# Results for crystals that contain indium: volume per atom and density

Here are 13 crystals that contain indium with their volume per atom and density, calculated with PET-OMat-S using UPET 0.3.1. The mean atomic mass in the table is not a calculated result. It follows directly from the formula.

```
crystal       structure  volume per atom (Å³)  density (g/cm³)  mean atomic mass (u)
In8Sb7As           Fmm2                35.626              5.4                115.36
AlIn3Bi2As2          Cm                32.851              5.9                117.41
Ga3In4Sb6As         R3m                32.742              5.3                105.28
In2BSb3            Imm2                29.429              5.7                100.95
In2CdS4            Aem2                27.105              4.1                 67.18
Al2Ga2In3As7        R3m                26.166              4.8                 75.88
AlGaIn2As2P2         P1                24.956              4.5                 67.27
InB2Sb3            P3m1                23.176              6.0                 83.62
MgIn2S4          spinel                23.057              3.9                 54.60
In3Pt3Sn2            Pm                21.685             11.2                145.89
Li2InNi           F-43m                14.811              5.3                 46.85
GaInO3               Cm                12.716              6.1                 46.51
Sc2InN3           P-3m1                12.024              5.7                 41.13
```

Of all the crystals here, In8Sb7As has the largest volume per atom (35.626 Å³) and Sc2InN3 the smallest (12.024 Å³). Where the volume per atom is larger, the mean atomic mass tends to be higher too. In2CdS4 and In3Pt3Sn2 go the other way. The volume per atom is 27.105 Å³ for In2CdS4 and 21.685 Å³ for In3Pt3Sn2, so larger for In2CdS4, but the mean atomic mass of In2CdS4 is lower, 67.18 u against 145.89 u. The 5 crystals that contain arsenic have a mean volume per atom of 30.468 Å³, and the others one of 20.500 Å³.

Keep in mind that some of these crystals exist only on paper, and the calculations say nothing about whether each one can be made.